## Table of crystals that contain caesium with band gap, effective hole mass and effective electron mass

The following table holds band gap, effective hole mass and effective electron mass of 9 crystals that contain caesium, as computed with r2SCAN in GPAW 26.7.0. The structures come from an earlier relaxation with PBEsol, a different method from the one used here. We take the mean atomic mass from the formula, not from the calculations.

```
crystal	structure	band gap (eV)	mean atomic mass (u)	hole mass (mₑ)	electron mass (mₑ)
CsGeI2Br	Cm	0.814	107.85	0.10	0.20
CsSr2AsCl2	P-6m2	0.750	75.66	0.90	0.37
Cs2TeBr5Cl	I4mm	2.204	92.04	1.39	0.45
Cs2TeBr3Cl3	Fmm2	2.337	82.16	1.46	0.51
CsLiTa2O6	R3m	3.163	59.77	1.62	0.73
CsTiTlCl6	P3m1	2.443	66.43	1.82	2.44
Cs2TeCl6	Fm-3m	2.838	67.35	2.11	0.63
CsHfTlF6	P3m1	6.410	69.97	2.89	1.02
Cs2HgS2	Pbam	2.661	106.11	2.98	0.64
```

The table shows the band gap mostly following the effective hole mass: larger effective hole mass, larger band gap. Cs2HgS2 and CsLiTa2O6 do not fit the tendency. With the larger effective hole mass (2.98 mₑ against 1.62 mₑ), Cs2HgS2 still has the smaller band gap (2.661 eV against 3.163 eV).